## How crystals of space group P1 compare in density and band gap

Using VASP and PBE, we calculated the density and band gap for 15 crystals of space group P1, and the table shows the results. Mean atomic masses need no calculations of this kind, since the formula fixes them.

| crystal | mean atomic mass (u) | density (g/cm³) | band gap (eV) |
|---|---|---|---|
| CuAu2Rh5 | 122 | 13.64 | 0.00 |
| K4Cl3 | 38 | 1.51 | 0.00 |
| Cu5AgOs2 | 101 | 12.44 | 0.00 |
| Zr2SiC2 | 47 | 4.95 | 0.00 |
| HfTiTaMo | 126 | 11.61 | 0.00 |
| Mg3Te | 50 | 3.44 | 0.00 |
| Si15C7 | 23 | 2.65 | 0.00 |
| NiSi5 | 33 | 3.42 | 0.05 |
| Si5Pb11C4 | 123 | 7.95 | 0.37 |
| Zn13Au4Sn3 | 100 | 9.08 | 0.44 |
| Al7C6N7 | 18 | 2.61 | 0.59 |
| Nb2PdSe5 | 86 | 3.99 | 0.62 |
| Cd2HgSe3 | 110 | 6.07 | 0.67 |
| BaBe5H10 | 12 | 2.15 | 2.40 |
| KTmI4 | 119 | 4.18 | 2.55 |

There is no clear trend linking density and band gap among these crystals.